### Calculated band gap and mean nearest-neighbour distance of single layers that contain oxygen

Below are 8 single layers that contain oxygen with their band gap and mean nearest-neighbour distance. The values come from calculations with PBE, run in Quantum ESPRESSO 7.5.

| crystal | band gap (eV) | mean nearest-neighbour distance (Å) |
|---|---|---|
| Mo2GeO2 | 0.0 | 2.001 |
| VCr3Br4O4 | 0.0 | 2.150 |
| Ta2GeO2 | 0.0 | 2.077 |
| VCrBr2O2 | 0.0 | 2.153 |
| Sr3SnO4 | 0.7 | 2.317 |
| ZrHfSeSO4 | 0.8 | 2.014 |
| CaSn3O4 | 1.9 | 2.191 |
| BaGeO2 | 2.1 | 2.052 |

Knowing the band gap of a crystal here says little about its mean nearest-neighbour distance.